**Density, volume per atom, band gap and effective electron mass of crystals of space group Cm**

The table lists the density, volume per atom, band gap and effective electron mass of 12 crystals of space group Cm, calculated with r2SCAN in VASP 6.6.1.

```
crystal        density (g/cm³)  volume per atom (Å³)  band gap (eV)  electron mass (mₑ)
Al3GaPN3                 3.665                  12.7            0.8                0.25
MgZn3Cd2O6               5.656                  13.2            1.0                0.18
Hf2GeSnO8                6.952                  13.5            3.2                0.47
LaSc3Bi2O9               6.724                  13.8            2.7                1.00
Y2In3BN6                 5.865                  14.6            0.9                0.24
Mg5SeS4                  2.348                  23.3            3.7                0.26
Al6Sb3AsP2               3.666                  25.1            0.9                0.34
AlGaIn4Sb2P4             4.798                  26.6            0.9                0.08
Ag2HgSiTe2SeO            6.120                  27.0            0.6                0.15
AlIn6As7                 5.333                  27.6            0.4                0.03
MgCd4HgSe6               5.559                  28.6            1.0                0.10
Al2InSb2As               4.675                  28.8            1.0                0.09
```

For these crystals, the density does not follow the effective electron mass in any clear way.